Computed formation energy, lattice parameter c and volume per atom for a set of crystals of space group Pmc2_1 that contain platinum

The table below lists the formation energy, lattice parameter c and volume per atom of 8 crystals of space group Pmc2_1 that contain platinum, calculated with PBE in VASP. The values of the mean atomic mass derive from the formula of each crystal, not from the calculations.

| crystal | formation energy (eV/atom) | mean atomic mass (u) | c (Å) | volume per atom (Å³) |
|---|---|---|---|---|
| NiPtSiGe | −0.46 | 89 | 5.48 | 14.6 |
| Pt4Si3Ge | −0.61 | 117 | 5.71 | 15.8 |
| Ni3PtSi4 | −0.54 | 60 | 5.31 | 13.0 |
| TbMnPt | −0.66 | 136 | 6.99 | 20.1 |
| NiPtGe2 | −0.39 | 100 | 5.59 | 15.3 |
| Ti2NiPtSi2 | −0.94 | 68 | 6.28 | 14.1 |
| CoPtSi2 | −0.64 | 78 | 5.32 | 13.5 |
| PtIrSi2 | −0.73 | 111 | 5.49 | 14.9 |

Of all entries, TbMnPt shows the largest lattice parameter c, 6.99 Å, and Ni3PtSi4 the smallest, 5.31 Å. For most of the crystals, a larger volume per atom goes together with a larger lattice parameter c. One departure from the trend involves NiPtGe2 and Ti2NiPtSi2: NiPtGe2 has the larger volume per atom of the two (15.3 Å³ versus 14.1 Å³) but the smaller lattice parameter c (5.59 Å versus 6.28 Å).